# The maximum atomic spin moment and defect formation energy of point defects in crystals that contain nitrogen

For 10 point defects in crystals that contain nitrogen, we calculated the maximum atomic spin moment and defect formation energy with PBEsol, using VASP. The results are collected in the table that follows.

```
crystal	crystal structure	defect	max. spin moment of an atom (μB)	defect formation energy (eV)
Mg2SiGeN4	I-4	Mg vacancy (site 2 of 2), cell of 39 atoms	0.3	6.543
GaIn3N4	P-43m	In vacancy, cell of 31 atoms	0.4	6.211
MgGeN2	Pna2_1	N vacancy (site 2 of 2), cell of 31 atoms	0.2	3.350
Si2N2O	Cmc2_1	Cu interstitial, cell of 31 atoms	0.3	4.085
HfTiVN3	P3m1	Hf vacancy, cell of 23 atoms	0.0	2.355
Ge2SiN4	P2_1/m	Ge vacancy (site 2 of 2), cell of 27 atoms	0.6	9.604
Sn3N4	Fd-3m	Sn vacancy (6-fold site), cell of 27 atoms	0.4	7.966
GaAl3N4	P-42m	Al vacancy (site 1 of 2), −3% biaxial strain in the (001) plane, cell of 31 atoms	0.4	9.466
AlGaPN	P3m1	N interstitial, cell of 37 atoms	0.3	0.382
AlN	–	Al vacancy, sheet, cell of 31 atoms	0.6	8.372
```

- There is a general tendency in the table for a higher defect formation energy to go along with a larger maximum atomic spin moment.
- One exception is the N vacancy in MgGeN2. Its defect formation energy of 3.350 eV is higher than the 0.382 eV of the N interstitial in AlGaPN, but its maximum atomic spin moment, at 0.2 μB, is smaller than that of the N interstitial in AlGaPN, at 0.3 μB.
- Of all the crystals in the table, the Ge vacancy in Ge2SiN4 has the highest defect formation energy, at 9.604 eV, and the N interstitial in AlGaPN has the lowest, at 0.382 eV.